## Crystals that contain aluminium: band gap, effective hole mass and effective electron mass

The following table brings together 6 crystals that contain aluminium, with band gap, effective hole mass and effective electron mass for each, as calculated with PBE+D4 in the program VASP. These calculations started from structures already relaxed with PBEsol.

```
crystal    structure  band gap (eV)  hole mass (mₑ)  electron mass (mₑ)
AlIn5AsP5       P3m1            0.5             0.2                0.06
GaAl3N4           Pm            3.6             0.7                0.28
MgAl4HgO8      F-43m            2.5             0.9                0.30
MgAlInO4         R3m            2.7             2.6                0.31
LaAl2BiO6        R32            2.8             1.8                0.32
MgZnAl4O8      F-43m            4.5             1.1                0.36
```

As a rule, crystals with a larger band gap here also have a larger effective electron mass, though the pattern is not without exceptions. The comparison between GaAl3N4 and MgAlInO4 breaks the pattern. The band gap is 3.6 eV for GaAl3N4 and 2.7 eV for MgAlInO4, but the effective electron mass of GaAl3N4, 0.28 mₑ, is smaller than the 0.31 mₑ found for MgAlInO4. AlIn5AsP5 has the smallest band gap in the table (0.5 eV), and MgZnAl4O8 the largest (4.5 eV).

Band gaps from PBE+D4 generally fall below the measured gaps.